Table: elastic constant C12 and elastic constant C13 for crystals that contain selenium

The table below gives the elastic constant C12 and elastic constant C13 of 15 crystals that contain selenium, all calculated with PBE+D3(BJ) in the unnamed plane-wave code. Whether each of these crystals can actually be made is not something these calculations show. Some are known only on paper.

| crystal | C12 (GPa) | C13 (GPa) |
|---|---|---|
| ZrPt3Se8 (P-3m1) | 45.00 | 32.73 |
| BiPTe2Se (R3m) | 19.88 | 28.55 |
| PtMoTe2Se2 (P3m1) | 30.40 | 26.96 |
| ReMoSe2S2 (P3m1) | 23.09 | 26.01 |
| HfSn3Se8 (P-3m1) | 30.36 | 17.27 |
| Hf3SnSe8 (P-3m1) | 27.55 | 15.75 |
| VSe2 (CdI2 type) | 12.35 | 15.24 |
| Ti2SeS3 (P3m1) | 27.61 | 13.19 |
| Ta3NbSeS7 (P3m1) | 63.71 | 12.18 |
| NbMoSe2S2 (P3m1) | 50.59 | 11.76 |
| GaSe (R3m) | 23.71 | 11.06 |
| Ga4Se3S (P3m1) | 24.66 | 9.82 |
| NbWSeS3 (P3m1) | 52.25 | 9.70 |
| Al2TeSe (P-6m2) | 21.08 | 9.69 |
| Hf2Se3S (P-3m1) | 23.69 | 8.22 |

Of the crystals in the table, Ta3NbSeS7 has the highest elastic constant C12, 63.71 GPa, and VSe2 the lowest elastic constant C12, 12.35 GPa. Sorting by elastic constant C13 does not sort the elastic constant C12 in any recognizable way. For the 3 crystals that contain niobium, the elastic constant C12 averages 55.52 GPa. The remaining crystals average 25.78 GPa.